For 10 crystals that contain beryllium, the density and mean nearest-neighbour distance were calculated with PET-OMat-S+D3(BJ) in UPET and are given in the table. Unlike the other values, the mean atomic mass is obtained from the formula alone.

```
crystal,mean atomic mass (u),density (g/cm³),mean nearest-neighbour distance (Å)
Be3B2O6 (P4_2/mnm),13,3.141,1.544
MgBe2N2 (P-3m1),14,3.128,1.841
NaBeP (P6_3/mmc),21,2.146,2.398
MgBe2As2 (P-3m1),38,4.145,2.367
BeBrCl (Pban),41,2.818,2.093
BeTe (R-3m),68,5.135,2.440
BeCdSe2 (P-4m2),70,5.259,2.354
Be2Cd3Se4S (I-4m2),70,5.165,2.423
ZnBeTe2 (P-4m2),82,5.500,2.491
BeTe2 (Pa-3),88,6.612,2.664
```

Crystals with a higher mean atomic mass tend to have a larger mean nearest-neighbour distance as well. An exception is BeBrCl: its mean atomic mass is higher than that of NaBeP (41 u against 21 u), yet its mean nearest-neighbour distance is smaller (2.093 Å against 2.398 Å). BeTe2 has the largest mean nearest-neighbour distance of the table, 2.664 Å, and Be3B2O6 the smallest, 1.544 Å.